Calculated minimum direct gaps of crystals that contain zinc

For 9 crystals that contain zinc, the minimum direct gaps listed here were calculated with LDA, using Elk 10.4.9. The crystal structures had been relaxed with r2SCAN before these calculations. The mean atomic mass is given by the chemical formula alone and was not calculated.

\begin{tabular}{lrr}
\hline
crystal & mean atomic mass (u) & minimum direct gap (eV) \\
\hline
ZnTe (zinc blende) & 96 & 0.99 \\
MgZn2Te3 (Imm2) & 90 & 1.31 \\
ZnCdSe2 (P-4m2) & 84 & 0.52 \\
ZnCd2HgS4 (Pm) & 77 & 0.52 \\
ZnSe (wurtzite) & 72 & 1.08 \\
ZnSe (zinc blende) & 72 & 1.04 \\
HfZnN2 (P3m1) & 68 & 2.45 \\
HfZnN2 (R-3m) & 68 & 2.55 \\
TiZnO3 (R-3) & 32 & 3.05 \\
\hline
\end{tabular}

Among the 3 crystals that contain selenium, the mean minimum direct gap is 0.88 eV, compared with 1.81 eV for the remaining ones. In general, a larger minimum direct gap goes with a lower mean atomic mass, though not in every case. Against this tendency, MgZn2Te3 has a larger minimum direct gap than ZnCd2HgS4 (1.31 eV against 0.52 eV) but a higher mean atomic mass (90 u against 77 u).